Crystals of space group P3m1: calculated minimum optical phonon frequency, density and elastic constant C11

For 9 crystals of space group P3m1, the minimum optical phonon frequency, density and elastic constant C11 were determined by calculation. The method was PET-MAD-S 1.6 and the code was UPET 0.3.1.

| crystal | min. optical phonon at Γ (cm⁻¹) | density (g/cm³) | C11 (GPa) |
|---|---|---|---|
| HgPbSeS | 15 | 6.57 | 48.4 |
| Ga6Sb3AsP2 | 35 | 5.12 | 112.0 |
| InAuS2 | 25 | 6.37 | 92.7 |
| HgPbTe2 | 12 | 6.66 | 41.5 |
| Ga3SbN4 | 49 | 6.17 | 273.9 |
| Mg4TeSe2S | 39 | 3.18 | 70.1 |
| CdSiSb2 | 37 | 5.13 | 61.9 |
| PbC5 | 64 | 7.54 | 527.1 |
| AlGa4InN6 | 64 | 5.88 | 323.6 |

On the whole, the data show a positive tendency, with a higher minimum optical phonon frequency mostly found alongside a higher elastic constant C11. One exception is Ga6Sb3AsP2 relative to Mg4TeSe2S. The elastic constant C11 is 112.0 GPa for Ga6Sb3AsP2 and 70.1 GPa for Mg4TeSe2S, but the minimum optical phonon frequency of Ga6Sb3AsP2, 35 cm⁻¹, is lower than the 39 cm⁻¹ of Mg4TeSe2S.